**Calculated mean nearest-neighbour distance and minimum direct gap for crystals that contain cadmium**

I ran PBEsol+D3 calculations in GPAW on 20 crystals that contain cadmium, and the table below collects their mean nearest-neighbour distance and minimum direct gap.

| crystal | mean nearest-neighbour distance (Å) | minimum direct gap (eV) |
|---|---|---|
| ZnCdSe2 (P3m1) | 2.4661 | 0.74 |
| Cd3Te2Se (I-4m2) | 2.6954 | 0.58 |
| Cs2CdPbBr6 (Fm-3m) | 2.9892 | 2.50 |
| CdSnO2 (P4mm) | 2.1828 | 0.95 |
| MgCdS2 (P-4m2) | 2.4444 | 2.10 |
| CdSiAs2 (I-42d) | 2.4141 | 0.76 |
| Cd2SeS (P-6m2) | 2.7343 | 0.21 |
| Ga2CdS4 (spinel) | 2.4517 | 1.75 |
| Cs2CdPbF6 (Fm-3m) | 2.4417 | 4.34 |
| ZnCdSe2 (P-4m2) | 2.4714 | 0.82 |
| CdGeO3 (R-3c) | 1.9686 | 1.13 |
| CdGeP2 (I-42d) | 2.3727 | 0.95 |
| CdZnS2 (P3m1) | 2.3510 | 1.39 |
| MgCdSe2 (I-42d) | 2.5560 | 1.59 |
| CdS (P6_3mc) | 2.4960 | 1.10 |
| CsCdBr3 (cubic perovskite) | 2.9515 | 1.17 |
| MgCdTe2 (I-42d) | 2.7593 | 1.64 |
| CdSiP2 (I-42d) | 2.3123 | 1.19 |
| CsCdI2Br (Pmmm) | 3.0635 | 1.37 |
| ZnCdTe2 (P3m1) | 2.6496 | 0.84 |

For minimum direct gap, the range runs from 0.21 eV for Cd2SeS up to 4.34 eV for Cs2CdPbF6. There is no evident trend connecting the mean nearest-neighbour distance with the minimum direct gap in these data. Averaged over the 4 crystals that contain caesium, the minimum direct gap is 2.34 eV, against 1.11 eV for the rest.